### Computed minimum direct gaps across crystals of three elements

For 17 crystals of three elements, the minimum direct gaps shown below come from calculations with WC, run in SIESTA 5.4.2. Before these calculations, the crystal structures had been relaxed with PBE. The column for mean atomic mass is the exception here: it is read off the formula, not computed.

| crystal | mean atomic mass (u) | minimum direct gap (eV) |
|---|---|---|
| Si3Ge3N8 (R-3m) | 30 | 1.4 |
| ZrSi5N8 (Pm) | 25 | 2.6 |
| LiTaO3 (Cmcm) | 47 | 3.6 |
| ZrTiO4 (Pmc2_1) | 34 | 2.9 |
| VFeSb (half-Heusler) | 76 | 0.9 |
| HfTiO4 (P2_1/m) | 48 | 3.4 |
| ZrGeO4 (P4/nbm) | 38 | 3.4 |
| BiVO4 (I4_1/a) | 54 | 2.2 |
| ScAgSe2 (I4_1/amd) | 78 | 1.0 |
| K3GaSe3 (P2_1/c) | 61 | 2.2 |
| Zr2TiO6 (Immm) | 36 | 1.8 |
| Mg2ZnO3 (Immm) | 27 | 3.3 |
| HfTiO4 (P2/c) | 48 | 3.1 |
| CaHfO3 (cubic perovskite) | 53 | 3.9 |
| Ca4ZnO5 (I4/mmm) | 31 | 2.6 |
| LiTaO3 (P4/mbm) | 47 | 2.6 |
| AlGa5N6 (P31m) | 38 | 2.1 |

CaHfO3 tops the list for minimum direct gap with 3.9 eV, while VFeSb comes last with 0.9 eV. No clear pattern links minimum direct gap and mean atomic mass among these crystals.